For 10 films with (100) faces, the ionisation energy and band gap were calculated with optB88-vdW, using CP2K, and are collected in the table below. The structures used here come from an earlier relaxation with PBE.

```
crystal	crystal structure	film	ionisation energy (eV)	band gap (eV)
Sr2ZnCdP2F2(100)	–	8 Å, Cd at the surface	3.731	0.43
Na6PbO5(100)	I4mm	11.7 Å	3.846	0.16
SrZnPF(100)	–	8 Å, Zn at the surface	4.073	1.20
SiGe4(100)	C2/m	17.4 Å, H-capped	4.239	0.62
Pt3Ge2(100)	Cmcm	3.5 Å	5.237	0.21
ZnAg2SiSe4(100)	I-4	9.0 Å	5.679	1.27
ZnGeN2(100)	Pna2_1	13.8 Å	5.757	1.00
Cd4PbSe5(100)	Imm2	4.4 Å	5.790	2.04
Cd2SnF6(100)	I4/mmm	5.9 Å	6.136	1.74
ZrHfO4(100)	I-4m2	4.0 Å	7.358	4.21
```

As a tendency, a larger band gap goes with a higher ionisation energy. A few crystals may depart from it. Compare SrZnPF(100) with Pt3Ge2(100): the band gap is larger for SrZnPF(100) (1.20 eV) than for Pt3Ge2(100) (0.21 eV), while the ionisation energy of SrZnPF(100) (4.073 eV) is lower than that of Pt3Ge2(100) (5.237 eV). This is an exception to the tendency. With 7.358 eV, the ionisation energy of ZrHfO4(100) is the highest in the table. The ionisation energy of Sr2ZnCdP2F2(100), 3.731 eV, is the lowest.